## Computed distance to the site's neighbours and change in volume per atom for fluorine-doped crystals

The table below holds the distance to the site's neighbours and change in volume per atom of 12 fluorine-doped crystals. All values were calculated with PBEsol in Quantum ESPRESSO.

| crystal | crystal structure | defect | mean distance to neighbours (Å) | change in volume (%) |
|---|---|---|---|---|
| SiO2 | C2 | F-doped, cell of 36 atoms | 1.8535 | -1.62 |
| TiSi2GeO8 | Immm | F-doped, cell of 36 atoms | 2.0311 | 0.80 |
| Ga2InCuO4 | P-6m2 | F-doped, cell of 32 atoms | 2.1005 | 3.01 |
| ZnO | P4_2/mnm | F-doped, cell of 32 atoms | 2.1768 | 1.90 |
| Ba2PdO3 | Immm | F-doped, cell of 30 atoms | 2.2392 | 0.86 |
| BaZrO3 | I4/mcm | F-doped, cell of 30 atoms | 2.2410 | 0.68 |
| LiInO | P4/mmm | F-doped, cell of 24 atoms | 2.2650 | 1.35 |
| Zr2HfN3 | P-3m1 | F-doped, cell of 24 atoms | 2.4165 | 1.29 |
| Tl2CO | P3m1 | F-doped, cell of 36 atoms | 2.5068 | 1.37 |
| YCuSO | Pmm2 | F-doped, +1.6% biaxial strain in the (001) plane, cell of 32 atoms | 2.6570 | -0.74 |
| BaO | rock salt | F-doped, cell of 32 atoms | 2.8420 | -0.21 |
| Cs3CuO | P6_3/mmc | F-doped, cell of 30 atoms | 2.8853 | 0.42 |

In this table, the change in volume per atom and the distance to the site's neighbours show no clear connection.